**Table of density of states near the Fermi level and Fermi velocity for crystals that contain platinum**

The table below lists 13 crystals that contain platinum with their density of states near the Fermi level and Fermi velocity, all calculated with PBEsol in Quantum ESPRESSO.

| crystal | DOS within 0.2 eV of the Fermi level (states/eV per atom) | mean Fermi velocity (×10⁵ m/s) |
|---|---|---|
| CoCu2Pt (R3m) | 0.78 | 3.89 |
| Cu2AgPt (R-3m) | 0.33 | 8.96 |
| InPt3 (Cu3Au type) | 0.74 | 3.98 |
| CuPtIr (half-Heusler) | 1.81 | 2.40 |
| CoPtSiGe (P4mm) | 0.65 | 2.98 |
| CoNi2Pt (Pmmm) | 1.18 | 2.66 |
| CuAgPtSn (F-43m) | 0.33 | 10.01 |
| ZnPtAs2 (R3m) | 0.50 | 6.04 |
| CrPtTe2 (P-3m1) | 0.65 | 4.89 |
| Cu2AgPt (Pmm2) | 0.36 | 6.58 |
| Pd2Pt (P-3m1) | 1.95 | 3.11 |
| In2Pt (antifluorite) | 0.38 | 11.44 |
| Fe2PdPt (Pmmm) | 0.64 | 4.48 |

On average, the density of states near the Fermi level is 0.34 states/eV per atom for the 3 crystals that contain silver and 0.93 states/eV per atom for all others. Broadly speaking, the crystals whose density of states near the Fermi level is higher are the ones whose Fermi velocity is lower. The trend does not hold for CoCu2Pt and CoPtSiGe. The density of states near the Fermi level is 0.78 states/eV per atom for CoCu2Pt and 0.65 states/eV per atom for CoPtSiGe, while the Fermi velocity is 3.89 ×10⁵ m/s for CoCu2Pt, which is higher than the 2.98 ×10⁵ m/s of CoPtSiGe.